Here I have collected mean nearest-neighbour distance and work function for 8 films with (010) faces that contain tin. All values were calculated with PBE, using CP2K.

```
crystal	crystal structure	film	mean nearest-neighbour distance (Å)	work function (eV)
SiGeSn2(010)	–	8 Å, Sn at the surface	2.603	4.325
Si3Ge3Sn2Pb4(010)	–	8 Å, Pb at the surface	2.623	3.873
Pt4Si3Ge3Sn2(010)	–	8 Å, Pt at the surface	2.466	4.568
Ga4Si3Ge3Sn2(010)	–	8 Å, Ga at the surface	2.588	4.078
CuAg2Sn(010)	P2_1/m	4.6 Å	2.749	4.335
Hf3Sn3S2O10(010)	–	10 Å, S at the surface	2.092	5.333
Hf3Sn3Se2O10(010)	–	10 Å, Se at the surface	2.109	4.496
SnPb2Bi3(010)	–	13 Å, Sn at the surface	3.257	3.913
```

Hf3Sn3S2O10(010) has the largest work function here, at 5.333 eV, and Si3Ge3Sn2Pb4(010) the smallest, at 3.873 eV. On the whole, the mean nearest-neighbour distance falls as the work function rises: where the work function is larger, the mean nearest-neighbour distance is mostly smaller.

For CuAg2Sn(010) and Ga4Si3Ge3Sn2(010) the order is different: CuAg2Sn(010) has the larger work function (4.335 eV versus 4.078 eV), while its mean nearest-neighbour distance (2.749 Å) is larger than that of Ga4Si3Ge3Sn2(010) (2.588 Å). A pair close in work function but not in mean nearest-neighbour distance is Si3Ge3Sn2Pb4(010) and SnPb2Bi3(010): work function 3.873 eV and 3.913 eV, mean nearest-neighbour distance 2.623 Å and 3.257 Å.